Here are 7 films that contain germanium, with their surface energy and mean nearest-neighbour distance as calculated with PET-OMat-S using UPET 0.3.1.

```
crystal	crystal structure	film	surface energy (J/m²)	mean nearest-neighbour distance (Å)
Mg2Ge(311)	antifluorite	17.3 Å	1.0	2.694
VGe2(0001)	P6_222	6.6 Å	1.3	2.596
PdPt5Ge3(010)	Amm2	17.6 Å	1.2	2.511
AuRuGe2(100)	Pmn2_1	5.5 Å	1.1	2.474
RhGe(001)	Pnma	9.7 Å	1.4	2.462
Ru2SiGe(100)	P2_1	9.6 Å	1.8	2.458
Rh2SiGe(100)	Pmn2_1	8.0 Å	1.5	2.393
```

By and large, the larger the mean nearest-neighbour distance, the lower the surface energy. The tendency has exceptions, among them VGe2(0001) and AuRuGe2(100). Although the mean nearest-neighbour distance of VGe2(0001) is larger, at 2.596 Å against 2.474 Å, its surface energy is higher: 1.3 J/m² against 1.1 J/m².